# The distance to the site's neighbours and change in volume per atom of point defects in crystals that contain nickel

For 16 point defects in crystals that contain nickel, the distance to the site's neighbours and change in volume per atom were calculated with PBE in CP2K. The values are collected in the following table.

\begin{tabular}{lrrrr}
\hline
crystal & crystal structure & defect & mean distance to neighbours (Å) & change in volume (\%) \\
\hline
Ni5Pt3Si4 & P3m1 & 25\% Bi & 3.0777 & 13.30 \\
Ni3PdSi4 & Pm & 6.25\% In & 2.6569 & 2.31 \\
Al3Ni & Cmmm & 25\% Pd & 2.7776 & 2.18 \\
NiPdSiGe & Pmm2 & 12.5\% Sn & 2.7431 & 1.71 \\
NiIrAs & P4/nmm & 25\% Cu & 2.6524 & 1.68 \\
NiPtSi2 & Pmc2\_1 & 25\% Cu & 2.6106 & 1.41 \\
TiNiPt2Si4 & Pm & 25\% Al & 2.5947 & 1.34 \\
Ni7Si4 & P-6m2 & 8.33\% Ga & 2.5073 & 0.95 \\
TiNiSi2 & P4/mmm & Ta-doped, cell of 32 atoms & 2.6736 & 0.61 \\
Al4Ni3Pt & R3 & 12.5\% Ga & 2.7224 & 0.39 \\
Al4NiIr2Ru & R-3m & 25\% Fe & 2.5929 & -0.02 \\
Ni2RuSi6 & P-3m1 & 25\% Fe & 2.3340 & -0.54 \\
NbNiSi & half-Heusler & 25\% Co & 2.4394 & -0.62 \\
SrNi2As2 & I4/mmm & 10\% P, +3\% biaxial strain in the (001) plane & 2.2347 & -0.99 \\
SrNiAgAs2 & I-4m2 & 10\% P, +2\% biaxial strain in the (001) plane & 2.4234 & -1.21 \\
LaNi2As2 & P4/nmm & 25\% Si & 2.4190 & -1.24 \\
\hline
\end{tabular}

- With 13.30 %, the change in volume per atom of Ni5Pt3Si4 with 25% Bi is the largest in the table. That of LaNi2As2 with 25% Si, -1.24 %, is the smallest.
- The change in volume per atom and the distance to the site's neighbours tend to rise together: where the change in volume per atom is larger, the distance to the site's neighbours is mostly larger too.
- The comparison of NiPtSi2 with 25% Cu with Al4Ni3Pt with 12.5% Ga departs from the trend: the change in volume per atom is 1.41 % for NiPtSi2 with 25% Cu and 0.39 % for Al4Ni3Pt with 12.5% Ga, but the distance to the site's neighbours is 2.6106 Å and 2.7224 Å, so NiPtSi2 with 25% Cu has the smaller value.
- Of the crystals in the table, 4 contain platinum. Their mean change in volume per atom is 4.11 %, against 0.40 % for the others.